We ran PET-OMat-S calculations in UPET for 11 crystals of space group P-31m. The table shows the resulting density and mean nearest-neighbour distance. The mean atomic mass was not computed. It is taken from each formula.

```json
[
  {"crystal": "HgAs2O6", "density (g/cm³)": 6.8, "mean atomic mass (u)": 50, "mean nearest-neighbour distance (Å)": 1.930},
  {"crystal": "Al2GaIn3Cu6O12", "density (g/cm³)": 5.8, "mean atomic mass (u)": 43, "mean nearest-neighbour distance (Å)": 1.917},
  {"crystal": "Ni2Ir7", "density (g/cm³)": 19.5, "mean atomic mass (u)": 163, "mean nearest-neighbour distance (Å)": 2.660},
  {"crystal": "PtAs2O6", "density (g/cm³)": 7.2, "mean atomic mass (u)": 49, "mean nearest-neighbour distance (Å)": 1.926},
  {"crystal": "BaSb2O6", "density (g/cm³)": 5.4, "mean atomic mass (u)": 53, "mean nearest-neighbour distance (Å)": 2.105},
  {"crystal": "Mo2C", "density (g/cm³)": 9.0, "mean atomic mass (u)": 68, "mean nearest-neighbour distance (Å)": 2.111},
  {"crystal": "CaAs2O6", "density (g/cm³)": 4.4, "mean atomic mass (u)": 32, "mean nearest-neighbour distance (Å)": 1.926},
  {"crystal": "Ta2C", "density (g/cm³)": 14.8, "mean atomic mass (u)": 125, "mean nearest-neighbour distance (Å)": 2.190},
  {"crystal": "BaW2O6", "density (g/cm³)": 6.8, "mean atomic mass (u)": 67, "mean nearest-neighbour distance (Å)": 2.098},
  {"crystal": "CaSb2O6", "density (g/cm³)": 5.0, "mean atomic mass (u)": 42, "mean nearest-neighbour distance (Å)": 2.066},
  {"crystal": "W2N", "density (g/cm³)": 17.0, "mean atomic mass (u)": 127, "mean nearest-neighbour distance (Å)": 2.085}
]
```

Of all crystals here, Ni2Ir7 has the largest mean nearest-neighbour distance (2.660 Å) and Al2GaIn3Cu6O12 the smallest mean nearest-neighbour distance (1.917 Å). The mean atomic mass and the mean nearest-neighbour distance mostly go together: a higher mean atomic mass usually means a larger mean nearest-neighbour distance. Not all crystals follow this. PtAs2O6 has a higher mean atomic mass than CaSb2O6, 49 u against 42 u. Its mean nearest-neighbour distance, 1.926 Å, is still smaller than the 2.066 Å of CaSb2O6.